A table of ionisation energy, electron affinity and band gap for films that contain gallium

The table gives calculated ionisation energy, electron affinity and band gap for 8 films that contain gallium. The calculations were done in Quantum ESPRESSO 7.5 at the PBEsol level.

| crystal | crystal structure | film | ionisation energy (eV) | electron affinity (eV) | band gap (eV) |
|---|---|---|---|---|---|
| Sc2Al4Ga3N9(010) | – | 14 Å, Sc at the surface | 3.4 | 1.9 | 1.47 |
| GaIn2As3(010) | Cc | 19.0 Å | 4.9 | 4.4 | 0.44 |
| AlGa2In2As5(100) | Imm2 | 8.2 Å | 4.9 | 4.0 | 0.88 |
| GaIn2P3(010) | Imm2 | 6.1 Å | 5.0 | 4.5 | 0.52 |
| Al2Ga2AsP2Cl3(100) | – | 10 Å, As at the surface | 5.4 | 4.1 | 1.30 |
| AlGa4P5(100) | I-4m2 | 5.8 Å | 5.5 | 5.1 | 0.31 |
| Al2GaAsP2(010) | Imm2 | 3.9 Å | 5.6 | 3.8 | 1.85 |
| GaAl3N4(11-20) | P3m1 | 6.3 Å | 5.9 | 3.4 | 2.49 |

GaAl3N4(11-20) comes out with the largest band gap in the table, 2.49 eV, while AlGa4P5(100) has the smallest, 0.31 eV. When we compare the band gap with the electron affinity, we see that a larger band gap usually comes with a smaller electron affinity. GaIn2P3(010) and GaIn2As3(010) depart from this pattern. The band gap is larger for GaIn2P3(010) (0.52 eV) than for GaIn2As3(010) (0.44 eV), yet the electron affinity of GaIn2P3(010), at 4.5 eV, is larger than the 4.4 eV found for GaIn2As3(010). We split the table into the 3 crystals that contain indium and the others. The mean band gap is 0.61 eV for the first group and 1.48 eV for the second.